### Crystals of the Cu3Au type: net spin moment per atom, density of states near the Fermi level and degree of spin polarisation near the Fermi level

Here we compare 6 crystals of the Cu3Au type. For each one the table gives the net spin moment per atom, density of states near the Fermi level and degree of spin polarisation near the Fermi level. The values come from MS2 calculations in GPAW. Before these calculations we relax all structures with PBEsol.

```
crystal,net moment per atom (μB),DOS within 0.2 eV of the Fermi level (states/eV per atom),degree of spin polarisation (%)
GaFe3,1.7,0.50,17.42
Fe3Ge,1.6,0.53,38.12
CoNi3,1.0,0.58,50.83
Fe3Ni,1.6,0.98,1.42
Fe3Pt,2.2,1.01,64.06
Fe3Pd,2.2,1.02,72.06
```

Fe3Pd has the highest density of states near the Fermi level in the table, at 1.02 states/eV per atom. GaFe3 has the lowest, at 0.50 states/eV per atom. The table shows a trend. The density of states near the Fermi level is usually higher in crystals whose degree of spin polarisation near the Fermi level is higher. Fe3Ni has a degree of spin polarisation near the Fermi level of 1.42 % and a density of states near the Fermi level of 0.98 states/eV per atom. Fe3Ge has a higher degree of spin polarisation near the Fermi level, 38.12 %. Its density of states near the Fermi level, 0.53 states/eV per atom, is nonetheless lower. This pair goes against the trend. Replace one element by the next one down its group: Fe3Ni 0.98 states/eV per atom, Fe3Pd 1.02 states/eV per atom, Fe3Pt 1.01 states/eV per atom. The density of states near the Fermi level follows no single direction.